Density of states near the Fermi level and change in volume per atom of point defects in crystals that contain carbon

This table records the density of states near the Fermi level and change in volume per atom obtained for 7 point defects in crystals that contain carbon. All values were calculated with r2SCAN in the unnamed code.

| crystal | crystal structure | defect | DOS within 0.4 eV of the Fermi level (states/eV per atom) | change in volume (%) |
|---|---|---|---|---|
| Ta4Nb4CN3 | P3m1 | W-doped, cell of 48 atoms | 0.40 | -0.29 |
| Ta2GaC | P6_3/mmc | Ge-doped, cell of 32 atoms | 0.38 | 3.65 |
| Ti3CN2 | P-3m1 | 5.56% B | 0.33 | 0.61 |
| ZrTa2C3 | P-3m1 | V-doped, cell of 24 atoms | 0.33 | -2.38 |
| TaNb2C3 | Immm | Zr-doped, +2% biaxial strain in the (001) plane, cell of 30 atoms | 0.33 | 0.47 |
| HfTa2C3 | Immm | Nb-doped, cell of 30 atoms | 0.26 | 0.11 |
| Zr4HfC2N3 | R3m | B-doped, cell of 30 atoms | 0.25 | 0.78 |

Of all entries, the change in volume per atom of Ge-doped Ta2GaC was largest (3.65 %), and that of V-doped ZrTa2C3 was smallest (-2.38 %). In these results, change in volume per atom and density of states near the Fermi level did not appear to be related in any clear way.